### Work function and mean nearest-neighbour distance of films with (11-20) faces

Here are calculated values for 11 films with (11-20) faces, covering work function and mean nearest-neighbour distance, obtained with PBEsol using the unnamed plane-wave code.

\begin{tabular}{lrrrr}
\hline
crystal & crystal structure & film & work function (eV) & mean nearest-neighbour distance (Å) \\
\hline
AlCu(11-20) & WC type & 5.5 Å & 4.1 & 2.457 \\
ZrHfNbN3(11-20) & P3m1 & 7.9 Å & 3.4 & 2.119 \\
HfMoCN(11-20) & P3m1 & 4.5 Å & 3.9 & 2.069 \\
Li4MgHg2Ge(11-20) & R3m & 6.8 Å & 3.8 & 2.692 \\
PtTeSe(11-20) & P3m1 & 11.8 Å & 5.0 & 2.515 \\
Ce2AsN(11-20) & R-3m & 3.8 Å & 2.5 & 2.374 \\
TaWC(11-20) & P3m1 & 7.7 Å & 4.0 & 2.089 \\
Ni2AsP(11-20) & P-6m2 & 3.5 Å & 4.8 & 2.215 \\
Ta2N(11-20) & P-31m & 10.5 Å & 3.9 & 2.107 \\
Mg2Al21Ag5(11-20) & – & 10 Å, Mg at the surface & 3.8 & 2.745 \\
Al4CuPt(11-20) & R-3m & 4.1 Å & 4.6 & 2.449 \\
\hline
\end{tabular}

Sorting by mean nearest-neighbour distance tells little about the work function here, as the two do not appear to be related. Looking at the mean nearest-neighbour distance, the extremes are Mg2Al21Ag5(11-20) at 2.745 Å and HfMoCN(11-20) at 2.069 Å.